Computed maximum zone-centre phonon frequency without LO shift and minimum optical phonon frequency, crystals of three elements

For 8 crystals of three elements, the table gives the maximum zone-centre phonon frequency without LO shift and minimum optical phonon frequency as calculated with PET-OMAD-S in UPET. The formula gives the mean atomic mass, so no calculation enters it.

```
crystal           max. phonon at Γ, no LO shift (cm⁻¹)  mean atomic mass (u)  min. optical phonon at Γ (cm⁻¹)
TiSi3C4 (Cm)                                    1186.8                 22.52                            141.4
Si3GeC2 (C222_1)                                 731.0                 30.15                            149.9
Si2GeC (Pmm2)                                    633.8                 35.20                            161.8
V6SbN2 (P312)                                    664.3                 50.60                           −116.2
Sr6SnO8 (Fm-3m)                                  469.5                 51.49                             70.6
Nb5MoN6 (Amm2)                                   655.8                 53.71                            159.0
Be2TeSe (I-42d)                                  566.1                 56.15                            104.3
Si2GeSn (Pmm2)                                   448.1                 61.88                             69.7
```

The table shows a tendency for mean atomic mass to fall where maximum zone-centre phonon frequency without LO shift rises. The tendency does not hold for V6SbN2 and Si2GeC. With 664.3 cm⁻¹ against 633.8 cm⁻¹, V6SbN2 has the higher maximum zone-centre phonon frequency without LO shift, yet its mean atomic mass (50.60 u) is higher than that of Si2GeC (35.20 u). Imaginary phonon frequencies appear as negative values below. A structure with such a value is not stable in the form we computed.